# Calculated mean nearest-neighbour distance, density of states near the Fermi level and formation energy for crystals of space group P3m1

For 16 crystals of space group P3m1, the mean nearest-neighbour distance, density of states near the Fermi level and formation energy were calculated with r2SCAN+D3(BJ) in VASP 6.6.1 and are given in the table. The mean atomic mass column follows directly from the formula, not from the calculations.

```
crystal      mean nearest-neighbour distance (Å)  mean atomic mass (u)  DOS within 0.2 eV of the Fermi level (states/eV per atom)  formation energy (eV/atom)
TiWSe3S                                     2.50                 83.45                                                       0.31                      −0.950
HfWSe3S                                     2.56                105.22                                                       0.20                      −1.013
Hf2TiTe2Se4                                 2.67                108.44                                                       0.26                      −1.250
Ge2PbC3                                     1.90                 64.75                                                       0.17                       0.908
NbPtSe2S2                                   2.48                 85.01                                                       0.40                      −0.761
Ta2ReSe4S2                                  2.52                103.12                                                       0.69                      −0.724
TiWTeS3                                     2.47                 75.91                                                       0.43                      −0.882
WSnTeS3                                     2.57                 87.72                                                       0.53                      −0.297
Ga2B2PN3                                    1.87                 29.26                                                       0.24                      −0.149
ReMoTe2Se2                                  2.59                115.88                                                       0.61                      −0.229
NbPt2Te3Se3                                 2.62                122.53                                                       0.44                      −0.489
GaAuS2                                      2.37                 82.70                                                       0.49                      −0.172
GaB2PN2                                     1.72                 25.06                                                       0.12                      −0.677
TaNbTe2S2                                   2.58                 98.86                                                       1.01                      −0.837
BSbP2                                       2.15                 48.63                                                       0.34                       0.228
SnTeS                                       2.75                 92.79                                                       0.22                      −0.264
```

SnTeS has the largest mean nearest-neighbour distance of the table, 2.75 Å, and GaB2PN2 the smallest, 1.72 Å. A tendency is seen for the mean nearest-neighbour distance to be larger in crystals whose mean atomic mass is higher. HfWSe3S does not follow this tendency. Compared with SnTeS, it has the higher mean atomic mass (105.22 u against 92.79 u), but the smaller mean nearest-neighbour distance (2.56 Å against 2.75 Å). Ta2ReSe4S2 is also an exception. Although a higher mean atomic mass is recorded for Ta2ReSe4S2 than for WSnTeS3 (103.12 u vs. 87.72 u), a smaller mean nearest-neighbour distance is obtained for it (2.52 Å vs. 2.57 Å).